Below are shear modulus, longitudinal speed of sound and Poisson's ratio for 6 crystals that contain palladium. Every value comes from MACE-MPA-0 calculations done in MACE 0.3.16.

```
crystal,structure,shear modulus (GPa),longitudinal speed of sound (km/s),Poisson's ratio
Cs2Pd2PtSe4,Fmmm,7.2,2.2,0.332
LaNiPd4,Cmmm,46.0,4.3,0.327
Ti2CoPdSi4,Pm,47.4,6.0,0.337
PdPtSi,half-Heusler,48.8,4.4,0.365
Al3Pd3PtGe,R3,55.3,4.8,0.326
CoNiPd,I4mm,87.7,5.5,0.296
```

Range of shear modulus: from 7.2 GPa for Cs2Pd2PtSe4 up to 87.7 GPa for CoNiPd. Crystals with a higher shear modulus tend to have a higher longitudinal speed of sound as well, though not in every case. Compared with Ti2CoPdSi4, Al3Pd3PtGe has a higher shear modulus, 55.3 GPa against 47.4 GPa, and nevertheless a lower longitudinal speed of sound, 4.8 km/s against 6.0 km/s. Those that contain platinum, 3 in number, average a shear modulus of 37.1 GPa. For the other crystals the mean is 60.4 GPa.